# Calculated values of change in volume per atom, substitution energy and distance to the site's neighbours for antimony-doped crystals

The following table gives calculated values of the change in volume per atom, substitution energy and distance to the site's neighbours for 14 antimony-doped crystals. All calculations were carried out with MACE-MPA-0+D3(BJ) in MACE 0.3.16.

```
crystal	crystal structure	defect	change in volume (%)	substitution energy (eV)	mean distance to neighbours (Å)
W2Mo2SeS7	P3m1	Sb-doped, cell of 48 atoms	0.669	2.455	2.75
Hf3Se2S4	P-3m1	Sb-doped, cell of 36 atoms	0.208	2.307	2.93
HfSnSe3S	P3m1	Sb-doped, cell of 24 atoms	-1.537	2.161	2.96
W3MoSe8	P-6m2	Sb-doped, cell of 36 atoms	0.230	1.702	2.74
W3MoSe5S3	P3m1	Sb-doped, cell of 36 atoms	0.211	1.691	2.76
GaIn7TeSe7	P3m1	Sb-doped, cell of 64 atoms	0.336	1.562	2.80
HfSn2SeS5	P3m1	Sb-doped, cell of 36 atoms	0.173	1.373	2.90
PbI2	CdI2 type	Sb-doped, −0.75% biaxial strain in the (0001) plane, cell of 27 atoms	-1.756	1.359	3.06
Pd3P2S8	P-3m1	Sb-doped, cell of 26 atoms	2.373	1.139	2.41
Cu2ZnSnSe4	I-4	Sb-doped, cell of 32 atoms	0.831	1.057	2.70
Ga4TeSe3	P3m1	Sb-doped, cell of 32 atoms	-0.188	0.973	2.61
PtSnSe2S2	P3m1	Sb-doped, cell of 24 atoms	0.020	0.809	2.65
WTeS	P-6m2	Sb-doped, cell of 24 atoms	0.389	0.414	2.76
MgTiAu2Ge2	R3m	Sb-doped, cell of 24 atoms	2.066	-0.037	2.99
```

Between the change in volume per atom and the substitution energy, no clear relation could be made out for these crystals. All defects were treated as neutral. Their energies were given for atoms exchanged with the pure elements.